The table lists the band gap, volume per atom and density of 13 crystals that contain hydrogen, calculated with PBE+D3(BJ) in the unnamed code. Unlike the other columns, the mean atomic mass is fixed by the formula.

```
crystal   structure  band gap (eV)  volume per atom (Å³)  density (g/cm³)  mean atomic mass (u)
AsH4F        P6_3mc            4.9                 25.47             1.06                    16
AsH4F        Cmc2_1            4.9                 24.67             1.10                    16
LiSiH3O3     Pna2_1            4.6                 10.11             1.77                    11
LiHO           Cmcm            3.8                  7.42             1.79                     8
ZnH2O2        P-3m1            2.5                  8.16             4.05                    20
LiH3Se3C     Pna2_1            1.9                 20.08             2.68                    32
CdH2O2        P-3m1            1.7                 10.01             4.86                    29
ZnHgH3F        Amm2            1.5                 12.39             6.43                    48
CdHgH3F        Amm2            1.2                 14.11             6.57                    56
MgHgH3F        Amm2            0.3                 11.92             5.73                    41
TaSbH8         Pmmm            0.0                  9.01             5.73                    31
NbH5           I4/m            0.0                  5.75             4.72                    16
CuBiH4         Cmmm            0.0                 11.00             6.96                    46
```

Crystals with a higher density mostly have a smaller band gap. Compare ZnHgH3F and NbH5: the density is 6.43 g/cm³ against 4.72 g/cm³, so higher for ZnHgH3F, but the band gap of ZnHgH3F, 1.5 eV, is larger than the 0.0 eV of NbH5. A further exception concerns CdHgH3F and TaSbH8. Although the density of CdHgH3F is higher (6.57 g/cm³ against 5.73 g/cm³), its band gap is larger (1.2 eV against 0.0 eV). Band gaps calculated with PBE+D3(BJ) usually fall below the measured ones.